### Computed minimum optical phonon frequency and volume per atom for a set of crystals of space group Pmma

The table below lists the minimum optical phonon frequency and volume per atom of 12 crystals of space group Pmma, all calculated with MACE-MPA-0 in MACE.

```
crystal,min. optical phonon at Γ (cm⁻¹),volume per atom (Å³)
NbVO4,-721.9,18.7
LaGeNO2,-150.4,12.0
HfTa3Si4,-71.8,16.0
HfNi2Si,-64.5,13.6
Ca2SO,-57.3,18.6
InCu2Sb,31.9,19.4
CoMo,62.3,12.9
SiSn,67.9,27.2
IrMo,104.3,14.9
SiGe,106.6,21.7
Fe3Co2Rh,123.5,12.4
AlMoN2,125.9,9.6
```

Knowing the minimum optical phonon frequency of a crystal here tells us little about its volume per atom, since the two do not appear to be related in any clear way. The minimum optical phonon frequency is highest for AlMoN2 (125.9 cm⁻¹) and lowest for NbVO4 (−721.9 cm⁻¹). A useful split is between the 3 crystals that contain oxygen and the others. The mean minimum optical phonon frequency is −309.9 cm⁻¹ for the former and 54.0 cm⁻¹ for the latter.

By convention, imaginary phonon frequencies are reported as negative numbers, as in the table here. Any such entry means that the structure is not stable in the given form.